For 18 crystals of space group I-4, the band gap, effective hole mass and formation energy were computed at the PBEsol level in VASP and are listed here.

<table>
<tr><th>crystal</th><th>band gap (eV)</th><th>hole mass (mₑ)</th><th>formation energy (eV/atom)</th></tr>
<tr><td>AlPS4</td><td>2.151</td><td>0.9</td><td>-0.5847</td></tr>
<tr><td>Li2AlBS4</td><td>2.881</td><td>0.6</td><td>-1.0425</td></tr>
<tr><td>YScGa2N4</td><td>2.479</td><td>1.9</td><td>-1.0390</td></tr>
<tr><td>Ag2GePbSe4</td><td>0.399</td><td>0.6</td><td>-0.1752</td></tr>
<tr><td>SiSnS4</td><td>2.126</td><td>0.8</td><td>-0.5102</td></tr>
<tr><td>Cd4SiGeO8</td><td>1.350</td><td>1.8</td><td>-1.6348</td></tr>
<tr><td>MgCdSn2P4</td><td>0.866</td><td>0.2</td><td>-0.1899</td></tr>
<tr><td>AlAgSiSe4</td><td>1.833</td><td>1.0</td><td>-0.5102</td></tr>
<tr><td>Al5Sb4As</td><td>1.142</td><td>0.2</td><td>-0.1671</td></tr>
<tr><td>AlCuSn2P4</td><td>0.663</td><td>0.2</td><td>-0.2024</td></tr>
<tr><td>Mg2SiPbP4</td><td>0.848</td><td>0.3</td><td>-0.2421</td></tr>
<tr><td>NaInRe2O8</td><td>1.651</td><td>1.7</td><td>-1.5837</td></tr>
<tr><td>AlGaCu2Se4</td><td>0.518</td><td>0.2</td><td>-0.5317</td></tr>
<tr><td>LaScNb2O8</td><td>3.458</td><td>1.7</td><td>-3.1663</td></tr>
<tr><td>ZnHgSnSe4</td><td>0.623</td><td>0.2</td><td>-0.3712</td></tr>
<tr><td>SrW2PbO8</td><td>3.409</td><td>2.2</td><td>-2.3291</td></tr>
<tr><td>Al4GaSb5</td><td>1.036</td><td>0.1</td><td>-0.1116</td></tr>
<tr><td>MgAg2SnS4</td><td>0.692</td><td>0.4</td><td>-0.5486</td></tr>
</table>

The formation energy was highest for Al4GaSb5 (-0.1116 eV/atom) and lowest for LaScNb2O8 (-3.1663 eV/atom). The formation energy and the effective hole mass mostly moved in opposite directions: where the formation energy was higher, the effective hole mass was usually smaller. An exception to this was found in Ag2GePbSe4 compared with AlGaCu2Se4: -0.1752 eV/atom against -0.5317 eV/atom for the formation energy, which is higher for Ag2GePbSe4, but 0.6 mₑ against 0.2 mₑ for the effective hole mass, which is larger for Ag2GePbSe4. A similar formation energy did not mean a similar effective hole mass: Li2AlBS4 had -1.0425 eV/atom and 0.6 mₑ, YScGa2N4 had -1.0390 eV/atom and 1.9 mₑ.